Band gaps of crystals of space group Pm that contain selenium, a worked exercise

The band gaps of 14 crystals of space group Pm that contain selenium appear in the table that follows. They come from calculations with PBE, carried out in Quantum ESPRESSO. The crystal structures had been relaxed beforehand with PBEsol. The mean atomic mass column is obtained from the formula alone, not from the computed results.

```
crystal,mean atomic mass (u),band gap (eV)
Zn4SeS3,54.6,1.88
Pb2TeSeO6,71.7,2.54
La8SeS7O4,73.9,1.99
ScRh6Se2C2,76.8,0.00
Zn3CdSe4,78.1,1.03
Mg2Zn2Te3Se,80.1,0.85
Na2Sb2TeSe3,81.8,0.68
La8Se3S3N4,83.4,1.00
Cd3HgSeS3,89.1,0.43
Cd4TeSeS2,90.0,0.31
Mg2ZnHgTe3Se,97.0,0.31
ZnCd3Te2Se2,102.0,0.47
Hg4SeS3,122.2,0.00
Pb4SeS3,125.5,0.27
```

With mean atomic masses of 76.8 u and 78.1 u, ScRh6Se2C2 and Zn3CdSe4 are close in mean atomic mass. Their band gaps, however, are 0.00 eV and 1.03 eV respectively. The mean atomic mass and the band gap broadly move in opposite directions: the crystals with a higher mean atomic mass are, for the most part, those with a smaller band gap. Compare ZnCd3Te2Se2 with ScRh6Se2C2. The mean atomic mass of ZnCd3Te2Se2 is higher (102.0 u against 76.8 u), while its band gap is larger (0.47 eV against 0.00 eV). Splitting the table, the mean band gap is 0.25 eV for the 3 crystals that contain mercury and 1.00 eV for the remaining ones. Band gaps obtained with PBE tend to be smaller than the measured gaps.